Computed maximum zone-centre phonon frequency without LO shift and minimum optical phonon frequency of crystals that contain oxygen

Using MACE 0.3.16 with MACE-MPA-0, we calculated the maximum zone-centre phonon frequency without LO shift and minimum optical phonon frequency of 13 crystals that contain oxygen. Here are the numbers.

```
crystal,structure,"max. phonon at Γ, no LO shift (cm⁻¹)",min. optical phonon at Γ (cm⁻¹)
ScInO3,R3m,613.15,-137
HfTiZn2O6,C2/m,730.42,-209
TiPbTeO2,P4/mmm,314.92,-465
Ca2FeSnO6,P4/mmm,773.81,-115
Na2ZrAlBO6,R3m,1098.98,-176
CsCa2Nb3O10,P4/mmm,878.61,-106
Zr3GeO8,Pmm2,773.14,81
Li5BiO,F-43m,751.36,72
VSiO4,I4_1md,787.98,170
NaSn2BiO6,P4mm,686.10,-73
InCuSn2O6,R3,565.43,79
Zr2ZnPbO6,P4/mmm,785.93,-241
Ba3HfSn2O9,P4/mmm,666.84,68
```

The minimum optical phonon frequency does not follow the maximum zone-centre phonon frequency without LO shift in any obvious way here. If we take only the 3 crystals that contain zirconium, the mean maximum zone-centre phonon frequency without LO shift is 886.02 cm⁻¹. For the rest it is 676.86 cm⁻¹. A negative entry in the phonon frequencies above marks an imaginary frequency. Where one appears, the structure is not stable as given.